Minimum direct gaps of crystals of space group Pmma that contain oxygen

For 10 crystals of space group Pmma that contain oxygen, the table gives the minimum direct gaps as obtained from r2SCAN calculations carried out with VASP. The crystal structures used here had been relaxed beforehand with PBE. The mean atomic mass in the table is not a result of the calculations but follows directly from the chemical formula.

<table>
<tr><th>crystal</th><th>minimum direct gap (eV)</th><th>mean atomic mass (u)</th></tr>
<tr><td>LaHfNO2</td><td>1.712</td><td>72.68</td></tr>
<tr><td>CaPbO2</td><td>1.901</td><td>69.82</td></tr>
<tr><td>ZnCdSnO4</td><td>0.968</td><td>51.50</td></tr>
<tr><td>LaTiNO2</td><td>1.138</td><td>46.56</td></tr>
<tr><td>ZnGeSnO4</td><td>0.280</td><td>45.82</td></tr>
<tr><td>KLaZr2O6</td><td>3.945</td><td>45.64</td></tr>
<tr><td>HfSiO4</td><td>4.837</td><td>45.10</td></tr>
<tr><td>LuScAl2O6</td><td>4.224</td><td>36.99</td></tr>
<tr><td>SnSiO4</td><td>2.783</td><td>35.13</td></tr>
<tr><td>ZrSiO4</td><td>4.699</td><td>30.55</td></tr>
</table>

As a rule, though not always, a crystal with a larger minimum direct gap has a lower mean atomic mass. LaHfNO2 and ZnGeSnO4 show that the rule can fail. The minimum direct gap is larger for LaHfNO2 (1.712 eV) than for ZnGeSnO4 (0.280 eV), whereas the mean atomic mass is higher for LaHfNO2 (72.68 u) than for ZnGeSnO4 (45.82 u). The largest minimum direct gap in the table belongs to HfSiO4 (4.837 eV), the smallest to ZnGeSnO4 (0.280 eV). The mean minimum direct gap is 4.106 eV for the 3 crystals that contain silicon and 2.024 eV for all other crystals in the table.